The maximum atomic spin moment and density of states near the Fermi level given below for 7 films with (11-20) faces were obtained from r2SCAN calculations performed with the unnamed plane-wave code. The structures employed here were taken from earlier relaxations performed with LDA.

\begin{tabular}{lrrrr}
\hline
crystal & crystal structure & film & max. spin moment of an atom (μB) & DOS within 0.2 eV of the Fermi level (states/eV per atom) \\
\hline
Co2NiPt3(11-20) & – & 8 Å, Ni at the surface & 2.110 & 0.912 \\
Co2Pt3Ir(11-20) & – & 8 Å, Ir at the surface & 2.127 & 0.908 \\
CoPt(11-20) & – & 8 Å, Co at the surface & 2.164 & 0.951 \\
MnMoN2(11-20) & P6\_3/mmc & 4.2 Å & 2.393 & 0.611 \\
CaMn2AsP(11-20) & P3m1 & 7.5 Å & 3.044 & 0.578 \\
FeCo2Pt3(11-20) & – & 8 Å, Fe at the surface & 3.318 & 0.804 \\
NaFeO2(11-20) & R-3m & 8.6 Å & 3.605 & 0.410 \\
\hline
\end{tabular}

The density of states near the Fermi level and the maximum atomic spin moment are inversely correlated in this set: a higher density of states near the Fermi level is mostly accompanied by a smaller maximum atomic spin moment. CoPt(11-20) and Co2NiPt3(11-20) provide a counterexample. The density of states near the Fermi level of CoPt(11-20) is higher (0.951 states/eV per atom against 0.912 states/eV per atom), but the maximum atomic spin moment of CoPt(11-20) is larger (2.164 μB against 2.110 μB). Averaged over the 4 crystals that contain platinum, the density of states near the Fermi level is 0.894 states/eV per atom. For the other crystals the average is 0.533 states/eV per atom.